For 6 point defects in crystals that contain selenium, the defect formation energy, maximum shift of a host atom and gap between filled and empty levels were calculated with PBEsol. The calculations were done in VASP. The table shows the results.

```
crystal     crystal structure                                                               defect  defect formation energy (eV)  max. shift of a host atom (Å)  gap between filled and empty levels (eV)
HfSiSe                   Pmmn  Se vacancy, −1% biaxial strain in the (100) plane, cell of 23 atoms                           3.3                          0.060                                     0.000
Pb5Te2Se3                R-3m                                    Cu interstitial, cell of 31 atoms                           1.1                          0.225                                     0.000
Bi4P2Te5Se               P3m1                           Te vacancy (site 2 of 5), cell of 35 atoms                           1.3                          0.239                                     0.000
CdPbSeS                   R3m                                   S-on-Pb antisite, cell of 28 atoms                           2.0                          0.463                                     0.580
In2SeS                      –                            S-on-Se antisite, sheet, cell of 36 atoms                          -0.1                          0.030                                     1.716
Zn2Cd2SeS3               P3m1                                    Xe interstitial, cell of 33 atoms                           5.0                          1.578                                     0.071
```

The table spans values of the defect formation energy from -0.1 eV to 5.0 eV. The top value is found for the Xe interstitial in Zn2Cd2SeS3. The bottom value is found for the S-on-Se antisite in In2SeS. In most cases, a higher defect formation energy goes with a larger maximum shift of a host atom. One exception can be seen when the Se vacancy in HfSiSe is compared with the Te vacancy in Bi4P2Te5Se. The Se vacancy in HfSiSe has the higher defect formation energy, 3.3 eV against 1.3 eV. But its maximum shift of a host atom is smaller, 0.060 Å against 0.239 Å.